The table below lists the band gaps of 18 crystals of three elements, calculated with WC in GPAW. The calculations start from structures previously relaxed with PBE. The mean atomic mass is not a calculated result but follows directly from the chemical formula.

```json
[
  {"crystal": "SiGeO4", "structure": "R-3m", "band gap (eV)": 3.95, "mean atomic mass (u)": 27.5},
  {"crystal": "Si2SnO6", "structure": "C222", "band gap (eV)": 3.17, "mean atomic mass (u)": 30.1},
  {"crystal": "CoNiB2", "structure": "Amm2", "band gap (eV)": 0.00, "mean atomic mass (u)": 34.8},
  {"crystal": "SnSiO4", "structure": "R-3m", "band gap (eV)": 2.57, "mean atomic mass (u)": 35.1},
  {"crystal": "YAlN2", "structure": "P3m1", "band gap (eV)": 1.58, "mean atomic mass (u)": 36.0},
  {"crystal": "Al2GaP3", "structure": "Cmc2_1", "band gap (eV)": 1.59, "mean atomic mass (u)": 36.1},
  {"crystal": "Ga3InO6", "structure": "Cm", "band gap (eV)": 1.44, "mean atomic mass (u)": 42.0},
  {"crystal": "B2TeS2", "structure": "I4_1md", "band gap (eV)": 1.91, "mean atomic mass (u)": 42.7},
  {"crystal": "ZrTiS4", "structure": "Cmmm", "band gap (eV)": 0.00, "mean atomic mass (u)": 44.6},
  {"crystal": "TaAlO4", "structure": "Cmc2_1", "band gap (eV)": 3.29, "mean atomic mass (u)": 45.3},
  {"crystal": "ZrWO5", "structure": "Pmm2", "band gap (eV)": 1.04, "mean atomic mass (u)": 50.7},
  {"crystal": "Zr2BC", "structure": "R-3m", "band gap (eV)": 0.00, "mean atomic mass (u)": 51.3},
  {"crystal": "CdPbH4", "structure": "P4/mmm", "band gap (eV)": 0.00, "mean atomic mass (u)": 53.9},
  {"crystal": "GeSnN2", "structure": "Ima2", "band gap (eV)": 0.74, "mean atomic mass (u)": 54.8},
  {"crystal": "LaCo2B2", "structure": "I4/mmm", "band gap (eV)": 0.00, "mean atomic mass (u)": 55.7},
  {"crystal": "Cu3SeC", "structure": "Amm2", "band gap (eV)": 0.00, "mean atomic mass (u)": 56.3},
  {"crystal": "TaNbS5", "structure": "Pm", "band gap (eV)": 0.00, "mean atomic mass (u)": 62.0},
  {"crystal": "Zr2InNi2", "structure": "P4/mbm", "band gap (eV)": 0.00, "mean atomic mass (u)": 82.9}
]
```

In most cases, a crystal with a larger band gap than another has the lower mean atomic mass of the two. Against this tendency, the mean atomic mass of TaAlO4 is higher than that of CoNiB2, 45.3 u as opposed to 34.8 u, even though TaAlO4 has the larger band gap of the two (3.29 eV as opposed to 0.00 eV). For the 3 crystals that contain silicon, the mean band gap comes to 3.23 eV, whereas the other crystals average 0.77 eV.